Using SIESTA 5.4.2, the lattice parameter a and band gap of the 6 crystals of space group P-43m that contain tellurium collected in this table were computed with PBE+D3. Unlike the other columns, the mean atomic mass comes from the formula alone, not from the calculations.

\begin{tabular}{lrrr}
\hline
crystal & a (Å) & band gap (eV) & mean atomic mass (u) \\
\hline
Zn4TeSe3 & 5.7724 & 1.268 & 78 \\
Mg4TeSe3 & 6.0783 & 2.346 & 58 \\
Cd4TeSe3 & 6.1961 & 0.615 & 102 \\
MgZn3Te4 & 6.2370 & 1.464 & 91 \\
Mg3ZnTe4 & 6.3886 & 2.039 & 81 \\
Hg4Te3Se & 6.4658 & 0.000 & 158 \\
\hline
\end{tabular}

The smallest lattice parameter a is found for Zn4TeSe3 (5.7724 Å), the largest lattice parameter a for Hg4Te3Se (6.4658 Å). Crystals with a larger lattice parameter a tend to have a higher mean atomic mass as well. An exception is Mg3ZnTe4: its lattice parameter a (6.3886 Å) is larger than that of Cd4TeSe3 (6.1961 Å), yet its mean atomic mass, 81 u, is lower than that of Cd4TeSe3 (102 u). In general, PBE+D3 yields band gaps smaller than the measured ones.